Listed below are the work function and density of states near the Fermi level of 10 films that contain germanium. All values were calculated with PBEsol in SIESTA. The structures had been relaxed with PBE before these calculations.

\begin{tabular}{lrrrr}
\hline
crystal & crystal structure & film & work function (eV) & DOS within 0.2 eV of the Fermi level (states/eV per atom) \\
\hline
W2MoSi3Ge3(010) & Cm & 7.0 Å & 4.332 & 0.7 \\
CoGe(100) & C2/m & 17.4 Å & 4.289 & 0.7 \\
HfPtGe2(100) & Pmn2\_1 & 7.7 Å & 4.282 & 0.6 \\
MoSiGe(110) & I4mm & 9.3 Å & 4.202 & 0.6 \\
WGe2(100) & I4/mmm & 8.4 Å & 4.565 & 0.5 \\
HfTiSi2Ge2(100) & C2 & 8.8 Å & 3.984 & 0.5 \\
NiPtSiGe(010) & Pmc2\_1 & 12.0 Å & 4.600 & 0.5 \\
NiPtGe2(010) & Pmc2\_1 & 18.2 Å & 4.692 & 0.4 \\
Ni2SiGe(110) & Pmm2 & 6.9 Å & 4.659 & 0.4 \\
Pd2SiGe(100) & Pmma & 7.3 Å & 4.782 & 0.4 \\
\hline
\end{tabular}

Of all entries, Pd2SiGe(100) has the largest work function and HfTiSi2Ge2(100) the smallest work function, with 4.782 eV and 3.984 eV. In general, the work function is smaller for crystals whose density of states near the Fermi level is higher.

Against this tendency, W2MoSi3Ge3(010) has a higher density of states near the Fermi level than HfTiSi2Ge2(100) (0.7 states/eV per atom and 0.5 states/eV per atom) and still a larger work function (4.332 eV and 3.984 eV). Likewise, CoGe(100) has a higher density of states near the Fermi level than MoSiGe(110) (0.7 states/eV per atom vs. 0.6 states/eV per atom) but a larger work function (4.289 eV vs. 4.202 eV). The 3 crystals that contain nickel have a mean work function of 4.650 eV, the others one of 4.348 eV.